The following table collects calculated effective electron mass and band gap for 12 crystals that contain sulfur. We obtain them with RPBE in SIESTA. Before these calculations, the crystal structures were relaxed with PBE. Unlike the other columns, the mean atomic mass comes from the formula alone, not from the calculations. Band gaps calculated with RPBE are usually smaller than measured ones.

| crystal | structure | mean atomic mass (u) | electron mass (mₑ) | band gap (eV) |
|---|---|---|---|---|
| Li4TiS3O | Cmc2_1 | 20.87 | 2.9 | 1.811 |
| Li4ZrS3O | Cmc2_1 | 25.68 | 1.9 | 2.635 |
| Mn2SeS | C222 | 55.23 | 1.2 | 1.386 |
| Li4SnS3O | Cmc2_1 | 28.74 | 0.5 | 1.796 |
| NaLi2Ga3Se3S3 | P31m | 48.26 | 0.4 | 1.055 |
| Zr2HfGeS8 | Pmm2 | 57.50 | 0.4 | 0.304 |
| Na2In2S3 | C2/m | 53.11 | 0.3 | 1.543 |
| Mg2ZnCdS4 | P3m1 | 44.33 | 0.2 | 2.219 |
| MnHgS2 | Cm | 79.91 | 0.2 | 0.912 |
| AlGaS3 | C2/m | 38.58 | 0.2 | 1.373 |
| Cd5Se4S | R3m | 91.00 | 0.1 | 0.808 |
| Cd2HgSeS2 | P3m1 | 94.75 | 0.1 | 0.455 |

In most cases, a crystal with a higher mean atomic mass shows a smaller effective electron mass. Mn2SeS runs against this tendency: its mean atomic mass is higher than that of AlGaS3 (55.23 u against 38.58 u), yet its effective electron mass is larger (1.2 mₑ against 0.2 mₑ).